Crystals that contain tellurium compared by density of states near the Fermi level, transverse speed of sound and shear modulus

For 8 crystals that contain tellurium, the density of states near the Fermi level, transverse speed of sound and shear modulus below were calculated with PBE in GPAW 26.7.0.

```
crystal	structure	DOS within 0.2 eV of the Fermi level (states/eV per atom)	transverse speed of sound (km/s)	shear modulus (GPa)
ZnHgTeS	R3m	0.1	1.7	19
Cd4Te2SeS	Pmm2	0.2	1.7	15
InTe	NiAs type	0.4	1.8	21
CdTe	rock salt	0.4	1.6	19
ZnTe	rock salt	0.5	1.8	21
HgTe	rock salt	0.6	1.3	16
MnTe	rock salt	0.7	2.1	29
CuTe	zinc blende	0.8	1.1	7
```

Where the transverse speed of sound is higher, the shear modulus tends to be higher as well. Cd4Te2SeS and CdTe go against it. Although the transverse speed of sound of Cd4Te2SeS (1.7 km/s) is higher than that of CdTe (1.6 km/s), its shear modulus (15 GPa) is lower than the 19 GPa of CdTe.